Maximum shift of a host atom, density of states near the Fermi level and outward shift of the neighbours for a set of germanium vacancies

For 16 germanium vacancies, we calculated the maximum shift of a host atom, density of states near the Fermi level and outward shift of the neighbours with PBEsol in GPAW, and the results are collected in the table below.

| crystal | crystal structure | defect | max. shift of a host atom (Å) | DOS within 0.4 eV of the Fermi level (states/eV per atom) | mean outward shift of neighbours (Å) |
|---|---|---|---|---|---|
| Nb3Ge | Pm-3n | Ge vacancy, cell of 31 atoms | 0.02 | 1.126 | 0.019 |
| LiPd2Ge | Heusler | Ge vacancy, cell of 31 atoms | 0.04 | 0.458 | 0.016 |
| Ta2W2Si5Ge3 | Pm | Ge vacancy (next to 2 Ge, 3 Si, 2 Ta and 3 W), cell of 23 atoms | 0.13 | 0.387 | -0.042 |
| HfGe2 | Cmcm | Ge vacancy (8-fold site), cell of 29 atoms | 0.19 | 0.278 | -0.066 |
| MnAlGe | P4/nmm | Ge vacancy, cell of 23 atoms | 0.22 | 0.482 | -0.087 |
| WSiGe | I4mm | Ge vacancy, cell of 26 atoms | 0.22 | 0.339 | -0.036 |
| VGe3 | Pm-3n | Ge vacancy, cell of 31 atoms | 0.33 | 0.677 | -0.094 |
| Si3Ge4Sn | P3m1 | Ge vacancy (next to 1 Ge and 3 Sn), cell of 31 atoms | 0.43 | 0.203 | -0.417 |
| GeSn2C | R3m | Ge vacancy, cell of 27 atoms | 0.45 | 0.194 | -0.375 |
| Si2Ge5C | P3m1 | Ge vacancy (site 3 of 5), cell of 31 atoms | 0.48 | 0.187 | 0.250 |
| SiGe5C2 | P3m1 | Ge vacancy (next to 3 Ge and 1 Si), cell of 31 atoms | 0.52 | 0.157 | -0.427 |
| Si2Ge3C | Imm2 | Ge vacancy (next to 4 Si), cell of 29 atoms | 0.55 | 0.098 | -0.385 |
| Si7Ge3Sn2 | P3m1 | Ge vacancy (site 1 of 3), cell of 35 atoms | 0.71 | 0.180 | -0.367 |
| Ge5Sn | P2/m | Ge vacancy (site 1 of 5), cell of 23 atoms | 1.79 | 0.242 | -0.468 |
| Si2Ge5Sn | P3m1 | Ge vacancy (next to 4 Si), cell of 31 atoms | 2.04 | 0.196 | -0.603 |
| Si3GeC2 | P3m1 | Ge vacancy, cell of 23 atoms | 2.19 | 0.212 | -0.100 |

At 1.126 states/eV per atom, the density of states near the Fermi level of the Ge vacancy in Nb3Ge is the highest in the table. That of the Ge vacancy in Si2Ge3C, 0.098 states/eV per atom, is the lowest. There is a clear tendency for the maximum shift of a host atom to be smaller in crystals whose density of states near the Fermi level is higher. For the Ge vacancy in Si3GeC2 and the Ge vacancy in SiGe5C2, the trend does not hold: the density of states near the Fermi level is 0.212 states/eV per atom for the Ge vacancy in Si3GeC2 and 0.157 states/eV per atom for the Ge vacancy in SiGe5C2, whereas the maximum shift of a host atom is 2.19 Å and 0.52 Å, respectively, so the maximum shift of a host atom of the Ge vacancy in Si3GeC2 is larger. Likewise, the Ge vacancy in Ge5Sn shows a higher density of states near the Fermi level than the Ge vacancy in GeSn2C (0.242 states/eV per atom and 0.194 states/eV per atom, respectively) but a maximum shift of a host atom that is larger (1.79 Å against 0.45 Å). The density of states near the Fermi level hardly distinguishes the Ge vacancy in GeSn2C (0.194 states/eV per atom) from the Ge vacancy in Si2Ge5Sn (0.196 states/eV per atom), but the maximum shift of a host atom does, at 0.45 Å and 2.04 Å.